For 13 crystals that contain phosphorus, we calculated the band gap, effective hole mass and effective electron mass with MS2, using GPAW. The results are collected in the table below. The calculations start from structures that had been relaxed with PBE.

| crystal | band gap (eV) | hole mass (mₑ) | electron mass (mₑ) |
|---|---|---|---|
| Ga4In4As3P5 (Cm) | 0.70 | 0.131 | 0.06 |
| B2PN (R3m) | 0.73 | 0.329 | 0.40 |
| B3SbAsP (P3m1) | 0.75 | 0.273 | 0.33 |
| Ga8As7P (Pm) | 0.76 | 0.110 | 0.05 |
| AlB2SbP2 (P3m1) | 0.89 | 0.306 | 0.36 |
| AlIn2As2P (Cm) | 0.89 | 0.155 | 0.07 |
| Al3SbAsP (P3m1) | 0.91 | 0.285 | 0.35 |
| Ga4As3P (Amm2) | 0.91 | 0.128 | 0.06 |
| AlGa6As5P2 (Cm) | 1.22 | 0.165 | 0.08 |
| Al3InAs2P2 (Pm) | 1.32 | 0.256 | 0.34 |
| Al4As3P (Amm2) | 1.69 | 0.298 | 0.31 |
| Al8As7P (Pm) | 1.75 | 0.290 | 0.32 |
| Al3As2P (P3m1) | 1.76 | 0.349 | 0.33 |

In general, the effective hole mass is larger where the effective electron mass is larger, with some exceptions. An example that departs from the trend is Al3InAs2P2. Its effective electron mass of 0.34 mₑ lies above the 0.31 mₑ of Al4As3P, yet its effective hole mass is smaller: 0.256 mₑ against 0.298 mₑ. Taking only the 4 crystals that contain gallium, the mean effective electron mass comes to 0.06 mₑ. Over all other entries it is 0.31 mₑ. The largest effective electron mass in the table belongs to B2PN (0.40 mₑ), and the smallest to Ga8As7P (0.05 mₑ).